Maximum shift of a host atom and maximum gap near the Fermi level for a set of point defects in crystals that contain selenium

The maximum shift of a host atom and maximum gap near the Fermi level given below were computed for 14 point defects in crystals that contain selenium at the rev-vdW-DF2 level, with VASP used for all runs.

| crystal | crystal structure | defect | max. shift of a host atom (Å) | max. gap near the Fermi level (eV) |
|---|---|---|---|---|
| PdPtSe2S2 | P-1 | Pd-on-Pt antisite (site 2 of 2), cell of 24 atoms | 0.03 | 0.21 |
| GeSb2Se4 | R3m | Ge vacancy, cell of 27 atoms | 0.21 | 0.26 |
| SnSeS | P3m1 | Se-on-S antisite (site 3 of 4), cell of 36 atoms | 0.05 | 0.32 |
| WMoTeSe3 | P3m1 | Mo-on-W antisite (next to 3 Se and 3 Te), cell of 36 atoms | 0.01 | 0.34 |
| MoSeS | P-3m1 | S interstitial, cell of 37 atoms | 1.54 | 0.39 |
| Mo2TeSe2S | P3m1 | Te-on-Se antisite (site 2 of 2), cell of 24 atoms | 0.04 | 0.43 |
| MoTeSe | P-6m2 | Se-on-Te antisite, −0.75% biaxial strain in the (0001) plane, cell of 24 atoms | 0.03 | 0.45 |
| Sn2SeS3 | P3m1 | Kr interstitial, cell of 25 atoms | 0.54 | 0.46 |
| ZrSeS | C2/m | S-on-Se antisite, cell of 36 atoms | 0.04 | 0.51 |
| Ge2SnTe2Se | P3m1 | Ge vacancy (next to 6 Te), cell of 23 atoms | 0.36 | 0.52 |
| GaInSe2 | R3m | Ga vacancy, cell of 27 atoms | 1.21 | 0.59 |
| Hf2SeS3 | P3m1 | S-on-Se antisite, cell of 24 atoms | 0.02 | 0.66 |
| WMo3Te6Se2 | Pm | Se-on-Te antisite (site 1 of 6), cell of 24 atoms | 0.05 | 0.72 |
| WMoSe3S | P3m1 | Mo-on-W antisite, cell of 24 atoms | 0.01 | 0.78 |

The values of maximum gap near the Fermi level show no clear dependence on maximum shift of a host atom here.